None of the values in this table are measured. The lattice parameter b and Fermi velocity of these 11 crystals of space group Pmmm come from r2SCAN calculations carried out in the unnamed code.

| crystal | b (Å) | mean Fermi velocity (×10⁵ m/s) |
|---|---|---|
| Ti2AlGa | 4.01 | 3.72 |
| VCoSi2 | 3.71 | 2.41 |
| InNiCuPd | 3.84 | 5.10 |
| ZrTiSi2 | 3.88 | 4.97 |
| CuAgRu2 | 4.17 | 3.49 |
| HfTiSi2 | 3.85 | 4.88 |
| NiCu3 | 3.51 | 5.00 |
| Ti2CdSi | 3.81 | 2.58 |
| NbCoSi2 | 3.74 | 3.10 |
| NiIrW2 | 3.87 | 4.07 |
| TaCoSi2 | 3.72 | 3.40 |

The Fermi velocity and the lattice parameter b of these crystals do not follow each other in any clear way. The series VCoSi2 2.41 ×10⁵ m/s, NbCoSi2 3.10 ×10⁵ m/s, TaCoSi2 3.40 ×10⁵ m/s swaps one element for its heavier neighbour in the same group, and the Fermi velocity rises throughout.